Results for crystals that contain oxygen: band gaps

For 15 crystals that contain oxygen, the band gaps were calculated with PBE+D3(BJ) using VASP, and the table gives the results. All calculations use structures previously relaxed with r2SCAN. The mean atomic mass column is derived from each formula rather than computed.

```
crystal        structure  band gap (eV)  mean atomic mass (u)
Na2La2Si3O10      I4/mmm           2.65                  33.4
MgZnSiO4            Imma           3.22                  26.0
KSi2BO6       P2_12_12_1           5.57                  20.2
MgZn2CdSi2O8        C2/m           2.31                  32.3
MgSiO3            P2_1/c           4.89                  20.1
LaLuAl2O6          P-3m1           3.34                  46.4
KSrCO3F            P-6m2           4.17                  29.4
Li2SiO3           Cmc2_1           5.40                  15.0
SiO2              I4/mmm           5.45                  20.0
Mg4ZnCdO6             Pm           2.50                  30.9
SrBiIO2             Cmcm           2.88                  91.1
ZnCdSiO4            Imma           1.66                  38.6
Te6Br2O11           Cmcm           2.64                  58.0
Ba3Sr3GaBiO2       P-4m2           0.00                  98.6
SiO2            P6_3/mmc           5.46                  20.0
```

Where the band gap is larger, the mean atomic mass is usually lower. LaLuAl2O6 and Mg4ZnCdO6 run against this tendency: LaLuAl2O6 has the larger band gap (3.34 eV against 2.50 eV), yet its mean atomic mass is higher, 46.4 u against 30.9 u. A mean band gap of 2.16 eV holds for the 3 crystals that contain cadmium. The remaining ones average 3.81 eV.